# Crystals that contain tungsten: minimum direct gaps

We calculated the minimum direct gaps of 12 crystals that contain tungsten with LDA in GPAW, and the results are listed below. The crystal structures had been relaxed beforehand with rev-vdW-DF2. The mean atomic mass is not a result of the calculations. It follows directly from the formula.

| crystal | minimum direct gap (eV) | mean atomic mass (u) |
|---|---|---|
| WTeSe (P-6m2) | 0.656 | 130 |
| W4Te7S (Cm) | 0.798 | 138 |
| WMo3Te5S3 (Pm) | 0.951 | 100 |
| WS3 (P-42_1m) | 1.070 | 70 |
| WMo2Se6 (P3m1) | 1.294 | 94 |
| W2SeS3 (P2_1/m) | 1.346 | 90 |
| WO2 (P6_3/mmc) | 1.485 | 72 |
| W2SeS3 (Cm) | 1.496 | 90 |
| WMo3S8 (P-6m2) | 1.522 | 61 |
| WS2 (P6_3/mmc) | 1.804 | 83 |
| HgWTeO6 (P-42_1m) | 2.529 | 68 |
| WSiGeO6 (P2) | 2.744 | 42 |

A larger minimum direct gap mostly goes with a lower mean atomic mass in this table, although the trend is not strict. Not every crystal fits, though. W2SeS3 (Cm) has a larger minimum direct gap than WS3 (1.496 eV against 1.070 eV), yet a higher mean atomic mass (90 u against 70 u).